The table lists band gap and effective electron mass for 6 crystals of space group Cmmm that contain oxygen, calculated with LDA (VWN) in FLEUR. The crystal structures had been relaxed with PBEsol before these calculations.

| crystal | band gap (eV) | electron mass (mₑ) |
|---|---|---|
| GeTeO4 | 0.5 | 0.85 |
| TiSiO4 | 1.0 | 0.82 |
| ZrTeO4 | 1.2 | 0.43 |
| ZrGeO4 | 1.3 | 0.37 |
| Mg3ZnS2O2 | 2.1 | 0.36 |
| HfGeO4 | 1.5 | 0.34 |

The effective electron mass and the band gap tend to move in opposite directions: a larger effective electron mass usually comes with a smaller band gap. The tendency does not hold for Mg3ZnS2O2 and HfGeO4. The effective electron mass of Mg3ZnS2O2 is larger, at 0.36 mₑ against 0.34 mₑ, but its band gap is larger: 2.1 eV against 1.5 eV.